### A table of effective hole mass and minimum direct gap for crystals of four elements

Calculated effective hole mass and minimum direct gap are given for 8 crystals of four elements, using r2SCAN as implemented in VASP. The structures used here come from relaxations with PBE.

| crystal | structure | hole mass (mₑ) | minimum direct gap (eV) |
|---|---|---|---|
| CsPbBr2Cl | P4/mmm | 0.2 | 2.07 |
| TiSiSn2O8 | C2/m | 1.7 | 2.24 |
| ZrHfGe2O8 | C2/m | 1.7 | 1.93 |
| LiCdPO4 | I-4 | 3.9 | 4.26 |
| WSi2PbO8 | Pm | 0.8 | 0.97 |
| HfTiPb2O6 | R3m | 0.7 | 3.14 |
| KScHf2O6 | Amm2 | 1.8 | 4.10 |
| LaTa2AlO8 | P2 | 2.2 | 4.20 |

Crystals with a larger minimum direct gap tend to have a larger effective hole mass as well. For HfTiPb2O6 and ZrHfGe2O8, the trend is reversed: 3.14 eV against 1.93 eV in minimum direct gap, but 0.7 mₑ against 1.7 mₑ in effective hole mass, so the effective hole mass of HfTiPb2O6 is smaller. The trend is also broken by CsPbBr2Cl, whose minimum direct gap (2.07 eV) is larger than that of WSi2PbO8 (0.97 eV) but whose effective hole mass (0.2 mₑ) is smaller than the 0.8 mₑ found for WSi2PbO8. Calculations of this kind do not show whether all of these crystals can be made, and some exist only on paper.